Results for films with (001) faces: electron affinity, minimum direct gap and ionisation energy

I ran PBE0@PBE calculations in GPAW 26.7.0 for 9 films with (001) faces, and the table gives the resulting electron affinity, minimum direct gap and ionisation energy. Before these runs, the structures had already been relaxed with r2SCAN.

| crystal | crystal structure | film | electron affinity (eV) | minimum direct gap (eV) | ionisation energy (eV) |
|---|---|---|---|---|---|
| SiO2(001) | C2/c | 10.3 Å | 3.722 | 4.7 | 8.5 |
| AgCl(001) | rock salt | 16.6 Å | 3.813 | 4.6 | 7.1 |
| HfSnO4(001) | P2_1/c | 5.3 Å | 3.516 | 5.0 | 8.5 |
| BaBr2(001) | Pnma | 14.8 Å | 1.230 | 6.3 | 7.5 |
| KSbS2(001) | C2/c | 11.7 Å | 2.707 | 2.8 | 5.5 |
| Al2Si2O7(001) | C2/c | 13.2 Å | 1.131 | 7.2 | 8.3 |
| C(001) | Ia-3 | 8.9 Å, H-capped | 0.470 | 3.9 | 4.4 |
| KHgS(001) | C2/m | 14.2 Å | 1.469 | 2.6 | 3.9 |
| Ge(001) | diamond | 5.7 Å, H-capped | 2.374 | 3.5 | 5.8 |

There was a general tendency for a larger minimum direct gap to go with a higher ionisation energy. This did not hold for BaBr2(001) compared with SiO2(001). With a larger minimum direct gap of 6.3 eV against 4.7 eV, BaBr2(001) still had a lower ionisation energy, 7.5 eV against 8.5 eV.

I split the table into the 3 crystals that contain oxygen and the remainder. The mean minimum direct gap was 5.6 eV for the first group and 3.9 eV for the second. Al2Si2O7(001) had the largest minimum direct gap in the table (7.2 eV), and KHgS(001) had the smallest minimum direct gap (2.6 eV).